The table lists band gaps for 10 crystals that contain sulfur, calculated with optB88-vdW in SIESTA. Before the calculations, each structure was relaxed using r2SCAN. Unlike the other columns, mean atomic mass follows directly from the formula.

```
crystal     structure  band gap (eV)  mean atomic mass (u)
Hg3TeSeS         Imm2          0.000                140.07
ZrHf5S2            C2          0.000                130.97
CdHg3SeS3        Amm2          0.000                111.17
Mg3Pb5SeS7        R3m          0.180                 88.27
Cd5Se2S3           Cm          0.848                 81.62
TiPbSO2        P4/mmm          0.227                 63.83
ZrHfSn2S8        C2/m          0.257                 63.63
ZrSnS4           Imma          0.237                 56.36
Ga2S3            C2/m          0.353                 47.13
Ba2MgSO6        Fm-3m          1.530                 42.70
```

The mean atomic mass and the band gap tend to move in opposite directions across the table. Cd5Se2S3 and ZrSnS4 go against this: Cd5Se2S3 has the higher mean atomic mass (81.62 u against 56.36 u), yet its band gap is larger, 0.848 eV against 0.237 eV.